### Volume per atom and density for crystals of space group Fm-3m that contain tin

This table collects calculated volume per atom and density for 7 crystals of space group Fm-3m that contain tin, obtained with LDA as implemented in VASP. From the formula alone follows the mean atomic mass, so this column is not a calculated result.

| crystal | volume per atom (Å³) | density (g/cm³) | mean atomic mass (u) |
|---|---|---|---|
| Cu3Sn | 13.43 | 9.6 | 77 |
| Tc3Sn | 15.08 | 11.3 | 102 |
| Li3Sn | 16.25 | 3.6 | 35 |
| Ti3Sn | 16.71 | 6.5 | 66 |
| ZnSn3 | 23.29 | 7.5 | 105 |
| GaSn3 | 23.30 | 7.6 | 106 |
| Sn3Bi | 26.74 | 8.8 | 141 |

Where the volume per atom is larger, the mean atomic mass is in most cases higher too. This does not hold for Li3Sn and Cu3Sn. The volume per atom of Li3Sn is larger (16.25 Å³ against 13.43 Å³), while its mean atomic mass is lower (35 u against 77 u). Of all entries, Sn3Bi has the largest volume per atom (26.74 Å³) and Cu3Sn the smallest (13.43 Å³).